Results for sheets that contain oxygen: ionisation energy, minimum direct gap and electron affinity

Each row below is one of 11 sheets that contain oxygen, with its ionisation energy, minimum direct gap and electron affinity as calculated by Quantum ESPRESSO using LDA. We started from structures that had been relaxed with PBE+D3(BJ).

| crystal | form | ionisation energy (eV) | minimum direct gap (eV) | electron affinity (eV) |
|---|---|---|---|---|
| Mg4H2O5 | 2 layers | 3.85 | 2.688 | 1.164 |
| CdPb3O4 | single layer | 4.33 | 1.688 | 2.907 |
| PbO | 4 layers | 5.00 | 2.267 | 2.950 |
| NbI2O | 2 layers | 5.43 | 0.675 | 4.762 |
| WMoO4 | 2 layers | 6.72 | 1.491 | 5.773 |
| PtO2 | 5 layers | 7.25 | 1.831 | 5.976 |
| NiPtO4 | 2 layers | 7.60 | 0.492 | 7.109 |
| HgSO4 | single layer | 7.71 | 2.180 | 5.574 |
| Ge2CO2 | 2 layers | 7.88 | 1.424 | 6.454 |
| AlClO | single layer | 8.01 | 5.933 | 2.341 |
| AsPO4 | 3 layers | 8.96 | 4.073 | 4.995 |

The minimum direct gap mostly runs against the electron affinity: when the electron affinity is larger, the minimum direct gap is usually smaller. One exception is PtO2. Its electron affinity is larger than that of NbI2O (5.976 eV against 4.762 eV), yet its minimum direct gap is larger (1.831 eV against 0.675 eV). At the upper end of the minimum direct gap range is AlClO, with 5.933 eV. At the lower end is NiPtO4, with 0.492 eV.